**Crystals of space group C2 and their calculated mean nearest-neighbour distance and formation energy**

PET-OMAD-S+D3(BJ) calculations with UPET were performed for 11 crystals of space group C2, and the resulting mean nearest-neighbour distance and formation energy are given in the table. The values of the mean atomic mass are derived from the composition alone and are not results of the calculations.

```
crystal        mean atomic mass (u)  mean nearest-neighbour distance (Å)  formation energy (eV/atom)
Al2Cu2SeS3                       45                                 2.26                     -0.7893
In2CuAuTe2Se2                   113                                 2.49                     -0.1469
Mg3Zn3Al4N8                      27                                 1.93                     -0.8456
In2Cu2SeS3                       66                                 2.32                     -0.4951
Al3InAs2P2                       51                                 2.39                     -0.3587
GaAg2BTe2Se2                     89                                 2.29                     -0.0464
Si2GeS6                          36                                 2.14                     -0.5835
Al2Ga4P5N                        42                                 2.17                     -0.4510
In3As2P                          88                                 2.56                     -0.1331
Zn6TeSe3S2                       68                                 2.35                     -0.6286
Ga2Cu2SeS3                       55                                 2.26                     -0.5989
```

The upper end of the mean nearest-neighbour distance range is occupied by In3As2P (2.56 Å) and the lower end by Mg3Zn3Al4N8 (1.93 Å). Crystals with a higher mean atomic mass tend to show a larger mean nearest-neighbour distance as well. This tendency is not followed by GaAg2BTe2Se2 and Al3InAs2P2. Although the mean atomic mass of GaAg2BTe2Se2 is higher (89 u against 51 u), its mean nearest-neighbour distance of 2.29 Å is smaller than the 2.39 Å of Al3InAs2P2.